Density, lattice parameter a and minimum direct gap of crystals with the wurtzite structure from calculation

Below are 7 crystals with the wurtzite structure. Their density, lattice parameter a and minimum direct gap come from HSE06 calculations carried out in the unnamed plane-wave code.

```
crystal  density (g/cm³)  a (Å)  minimum direct gap (eV)
BP                  3.00   3.18                     3.62
CdTe                5.63   4.64                     1.54
BN                  3.53   2.53                    10.01
CdO                 6.54   3.63                     1.10
InP                 4.71   4.17                     1.44
ZnS                 4.05   3.83                     3.35
ZnO                 5.66   3.25                     2.51
```

Crystals with a larger lattice parameter a mostly have a smaller minimum direct gap. CdTe and CdO go against this tendency: CdTe has the larger lattice parameter a (4.64 Å against 3.63 Å), yet its minimum direct gap, 1.54 eV, is larger than that of CdO, 1.10 eV.